# Table of mean nearest-neighbour distance and surface energy for films that contain arsenic

UPET was used with PET-OMAD-S to calculate the mean nearest-neighbour distance and surface energy of the 15 films that contain arsenic tabulated below.

```
crystal	crystal structure	film	mean nearest-neighbour distance (Å)	surface energy (J/m²)
NbAs(100)	I4_1md	8.6 Å	2.5642	2.364
TaAs(100)	I4_1md	6.9 Å	2.5584	2.352
BAs(110)	zinc blende	22.0 Å	2.0541	1.621
Al4GaAs4P(11-20)	R3m	8.0 Å	2.4086	0.781
YAs(001)	rock salt	11.7 Å	2.8342	0.759
Ga2AsP(010)	Cm	11.7 Å	2.3589	0.686
GaAlAs2(010)	Cm	6.0 Å	2.4336	0.675
CuGe2As3(010)	Cc	5.9 Å	2.3641	0.624
CuSiAsS(11-20)	R3m	9.4 Å	2.2118	0.590
MgSiAs2(010)	Pna2_1	12.6 Å	2.3919	0.588
Ga3AlAs4(11-20)	P3m1	4.0 Å	2.4054	0.569
Ga3SbAs2(100)	C2	12.4 Å	2.4758	0.547
Al3InBAs5(11-20)	R3m	7.9 Å	2.3458	0.529
As3P(10-11)	R-3m	10.8 Å	2.3852	0.230
Hg2AsI(11-20)	R3m	6.8 Å	2.5910	0.090
```

The surface energy of a crystal here gives little indication of its mean nearest-neighbour distance. The values of mean nearest-neighbour distance span from 2.0541 Å (BAs(110)) up to 2.8342 Å (YAs(001)).